For 12 crystals that contain bromine we have calculated the static permittivity, refractive index and formation energy with PBEsol, and the runs were done in Quantum ESPRESSO 7.5. The results are tabulated below. The mean atomic mass given in the table is simply taken from the formula of each crystal. Calculations of this kind do not show whether all of these crystals can be made, and some exist only on paper.

| crystal | static relative permittivity | long-wavelength refractive index | formation energy (eV/atom) | mean atomic mass (u) |
|---|---|---|---|---|
| PbBrF (P4/nmm) | 43.45 | 2.354 | -1.74 | 102.03 |
| Tl3IBr2 (P-6m2) | 17.74 | 2.373 | -0.83 | 149.97 |
| SrCaBrN (P2/m) | 17.18 | 2.253 | -1.48 | 55.40 |
| ZnCd2Br4F2 (I4/mmm) | 15.56 | 1.819 | -1.22 | 71.98 |
| RbNa3Br4 (Pm-3m) | 13.21 | 1.678 | -1.66 | 59.26 |
| K2BrCl (P4/mmm) | 9.53 | 1.684 | -1.87 | 48.39 |
| Rb2SnBr2Cl4 (I4/mmm) | 8.80 | 1.778 | -1.50 | 65.69 |
| Cs2IBr (Heusler) | 8.74 | 1.825 | -1.80 | 118.16 |
| K4BrCl3 (Im-3m) | 8.73 | 1.663 | -1.91 | 42.83 |
| Cs2BrCl (Heusler) | 8.65 | 1.755 | -1.96 | 95.29 |
| K3BrCl2 (P-3m1) | 5.31 | 1.570 | -1.95 | 44.68 |
| RbBr (P6_3/mmc) | 3.96 | 1.484 | -1.82 | 82.69 |

By and large, the static permittivity rises with the refractive index. Crystals whose refractive index is higher tend to have a static permittivity that is higher. It does not hold for Cs2IBr against RbNa3Br4: refractive index 1.825 against 1.678, but static permittivity 8.74 against 13.21, so the static permittivity of Cs2IBr is lower.